Calculated values of defect formation energy and maximum shift of a host atom are tabulated for 16 point defects in crystals that contain aluminium. The method is MACE-MPA-0 and the program MACE.

<table>
<tr><th>crystal</th><th>crystal structure</th><th>defect</th><th>defect formation energy (eV)</th><th>max. shift of a host atom (Å)</th></tr>
<tr><td>AlN</td><td>wurtzite</td><td>N vacancy, +2.4% biaxial strain in the (0001) plane, cell of 47 atoms</td><td>5.313</td><td>0.1</td></tr>
<tr><td>AlGaIn2O6</td><td>R3</td><td>O vacancy (site 1 of 2), cell of 39 atoms</td><td>5.025</td><td>0.4</td></tr>
<tr><td>ScAl3N4</td><td>Pmm2</td><td>N vacancy (next to 3 Al and 1 Sc), cell of 31 atoms</td><td>4.283</td><td>0.1</td></tr>
<tr><td>Al3Rh2Ir</td><td>Cmmm</td><td>C interstitial, cell of 25 atoms</td><td>4.060</td><td>0.4</td></tr>
<tr><td>Ti3Mn8Al</td><td>P3m1</td><td>Ti vacancy (next to 1 Al, 12 Mn and 3 Ti), cell of 35 atoms</td><td>3.908</td><td>0.1</td></tr>
<tr><td>GaAlN2</td><td>R-3m</td><td>N vacancy, cell of 27 atoms</td><td>3.294</td><td>0.7</td></tr>
<tr><td>Al2SbAs</td><td>P3m1</td><td>As vacancy (site 3 of 3), cell of 47 atoms</td><td>3.149</td><td>1.5</td></tr>
<tr><td>Al4BAs5</td><td>R3m</td><td>As vacancy (site 3 of 5), cell of 29 atoms</td><td>2.923</td><td>0.4</td></tr>
<tr><td>AlAs</td><td>zinc blende</td><td>Al interstitial, cell of 33 atoms</td><td>2.885</td><td>0.1</td></tr>
<tr><td>Al2PN</td><td>Cm</td><td>Al-on-P antisite, −2.25% biaxial strain in the (10-10) plane, cell of 32 atoms</td><td>1.929</td><td>0.8</td></tr>
<tr><td>Hf6Al2CN</td><td>C2/m</td><td>Al-on-Hf antisite (next to 1 C and 1 N), cell of 30 atoms</td><td>1.506</td><td>0.2</td></tr>
<tr><td>GaAlSb2</td><td>P3m1</td><td>Ga-on-Sb antisite (next to 3 Al and 1 Ga), cell of 36 atoms</td><td>1.185</td><td>0.2</td></tr>
<tr><td>LuAl8Cu4</td><td>I4/mmm</td><td>Al-on-Cu antisite, cell of 26 atoms</td><td>0.995</td><td>0.1</td></tr>
<tr><td>Al2BiAs</td><td>P3m1</td><td>Al vacancy (next to 1 As and 3 Bi), cell of 35 atoms</td><td>0.427</td><td>0.4</td></tr>
<tr><td>Al</td><td>P6_3/mmc</td><td>N interstitial, cell of 49 atoms</td><td>-1.191</td><td>0.1</td></tr>
<tr><td>AlAgRhRu</td><td>F-43m</td><td>Al-on-Ru antisite, cell of 32 atoms</td><td>-1.476</td><td>0.1</td></tr>
</table>

In this table the defect formation energy and the maximum shift of a host atom show no clear relation.

We treat the defects as neutral. Their energies refer to exchange of atoms with the pure elements.